The following table gives density and volume per atom for 16 crystals that contain tin. The values were obtained with SevenNet-0, as implemented in SevenNet 0.13.0. Mean atomic masses are obtained from the chemical formula, not from the calculations.

```
crystal                    density (g/cm³)  mean atomic mass (u)  volume per atom (Å³)
K2SiSnCO7 (P2_1/m)                   2.981                  29.1                 16.20
SnO2 (Fddd)                          3.554                  50.2                 23.48
Sn2SeS3 (Ima2)                       4.497                  68.8                 25.39
MgZnSnSe4 (C2/m)                     4.925                  74.9                 25.25
CaSnO3 (cubic perovskite)            5.107                  41.4                 13.45
AlSn (CsCl type)                     5.309                  72.8                 22.78
MgCd2SnO4 (P3m1)                     5.478                  54.0                 16.36
Ge3SnO8 (Cmmm)                       6.155                  38.7                 10.44
GeSnO4 (P-42_1m)                     6.349                  42.6                 11.13
EuSnAsN (P3m1)                       6.386                  89.9                 23.38
GeSnO4 (P2_12_12)                    6.466                  42.6                 10.93
NbSnPb2O6 (Pmm2)                     7.278                  72.2                 16.47
Gd3SnC (Pm-3m)                       8.236                 120.5                 24.29
HfTaSnO6 (Imm2)                      9.264                  63.8                 11.43
Hf3SnO8 (Amm2)                       9.418                  65.2                 11.49
NiAuSn2 (P-3m1)                     10.067                 123.3                 20.33
```

In this set, Ge3SnO8 has the smallest volume per atom, 10.44 Å³, and Sn2SeS3 the largest, 25.39 Å³. Crystals with a larger volume per atom mostly have a higher mean atomic mass as well. The tendency fails for Sn2SeS3 and NiAuSn2. Although Sn2SeS3 has the larger volume per atom, 25.39 Å³ against 20.33 Å³, its mean atomic mass of 68.8 u is lower than the 123.3 u of NiAuSn2. NbSnPb2O6 and SnO2 form another exception. Although SnO2 has the larger volume per atom of the two, at 23.48 Å³ compared with 16.47 Å³, its mean atomic mass of 50.2 u is lower than the 72.2 u of NbSnPb2O6. SnO2 and EuSnAsN have almost the same volume per atom (23.48 Å³ and 23.38 Å³) but clearly different mean atomic mass (50.2 u and 89.9 u).